Band gaps for crystals of space group R3m

The table below lists the band gaps of 11 crystals of space group R3m, calculated at the HSE06@PBE level with GPAW 26.7.0. The geometries used here are those obtained from an earlier relaxation with rev-vdW-DF2. Mean atomic mass is included for reference. It is set by the formula and is not a calculated quantity.

<table>
<tr><th>crystal</th><th>band gap (eV)</th><th>mean atomic mass (u)</th></tr>
<tr><td>InPO3</td><td>1.964</td><td>39</td></tr>
<tr><td>Ga2SeS</td><td>1.897</td><td>63</td></tr>
<tr><td>Bi2SO2</td><td>1.773</td><td>96</td></tr>
<tr><td>Bi2SeO2</td><td>1.728</td><td>106</td></tr>
<tr><td>WTe2</td><td>1.254</td><td>146</td></tr>
<tr><td>ZnSnSe2</td><td>0.886</td><td>86</td></tr>
<tr><td>CdGeSe2</td><td>0.737</td><td>86</td></tr>
<tr><td>SiPbP2</td><td>0.683</td><td>74</td></tr>
<tr><td>Bi2TeO2</td><td>0.588</td><td>116</td></tr>
<tr><td>GeS</td><td>0.573</td><td>52</td></tr>
<tr><td>Ge4Se3S</td><td>0.404</td><td>70</td></tr>
</table>

Comparing band gap with mean atomic mass across the table shows no obvious pattern. In the series Bi2SO2 1.773 eV, Bi2SeO2 1.728 eV, Bi2TeO2 0.588 eV, one element is replaced by the next one down its group, and the band gap decreases every time.